For 12 crystals of two elements, the table gives density, shortest interatomic distance and bulk modulus. The values come from PBEsol calculations run in the unnamed plane-wave code.

```
crystal           density (g/cm³)  shortest distance (Å)  bulk modulus (GPa)
TaN (P6/mmm)                14.26                   2.09                 300
W2C (P-3m1)                 17.40                   2.10                 333
Ta2N (P-3m1)                16.14                   2.15                 288
NbN (rock salt)              8.45                   2.19                 333
RuP2 (Pnnm)                  6.32                   2.24                 205
Ni3Sn (Pmmn)                 9.85                   2.50                 191
Nb3Au (Pm-3n)               11.40                   2.59                 201
Al12W (Im-3)                 3.94                   2.71                  97
NbIr3 (P6_3/mmc)            19.01                   2.72                 345
AuSb2 (Pa-3)                 9.84                   2.77                  86
ScCu (CsCl type)             5.45                   2.78                  98
Ti3Al (P6_3/mmc)             4.39                   2.79                 122
```

Crystals with a higher density mostly have a higher bulk modulus as well. Compare Nb3Au with NbN. Nb3Au has the higher density, 11.40 g/cm³ against 8.45 g/cm³, and still its bulk modulus of 201 GPa is lower than the 333 GPa of NbN. The tendency also fails for AuSb2 and Ti3Al. Although AuSb2 has the higher density of the two (9.84 g/cm³ versus 4.39 g/cm³), its bulk modulus is lower: 86 GPa against 122 GPa.